The following 17 crystals of space group P-3m1 were calculated with PBEsol in Quantum ESPRESSO 7.5, and the table gives their volume per atom, density and formation energy. The mean atomic mass requires no calculation beyond the formula of each crystal.

```
crystal     mean atomic mass (u)  volume per atom (Å³)  density (g/cm³)  formation energy (eV/atom)
TiCrAlC                    34.71                12.120             4.76                      -0.473
Ta2Nb3Mo                  122.76                17.088            11.93                      -0.039
Sc5VN6                     29.98                10.570             4.71                      -1.952
Sn3Se2S                    91.02                25.352             5.96                      -0.451
CuMo2                      85.15                14.305             9.88                       0.376
GeSn2S3                    67.70                22.001             5.11                      -0.395
Ti3PO2                     34.43                11.187             5.11                      -1.944
InCu2Ag                    87.45                15.553             9.34                       0.192
CaSn2Sb2                  104.20                30.777             5.62                      -0.262
Al3Co2                     39.76                13.275             4.97                      -0.427
Sr3HfNb2O9                 51.41                13.235             6.45                      -3.094
Li2AgF3                    29.79                 9.878             5.01                      -2.257
Mg6SeSO4                   26.74                12.303             3.61                      -2.057
Sc2TiRu3                   73.50                15.224             8.02                      -0.587
LiYCu2P2                   47.48                14.444             5.46                      -0.861
Hf2NbN3                    81.98                11.079            12.29                      -1.718
AlMoN2                     37.74                 9.096             6.89                      -0.869
```

The formation energy and the mean atomic mass broadly rise together: a higher formation energy usually comes with a higher mean atomic mass. Al3Co2 and Hf2NbN3 do not follow this tendency. Al3Co2 has the higher formation energy (-0.427 eV/atom against -1.718 eV/atom), but its mean atomic mass (39.76 u) is lower than that of Hf2NbN3 (81.98 u). The 3 crystals that contain oxygen have a mean formation energy of -2.365 eV/atom. For the others the mean is -0.695 eV/atom. The formation energy ranges from -3.094 eV/atom for Sr3HfNb2O9 to 0.376 eV/atom for CuMo2.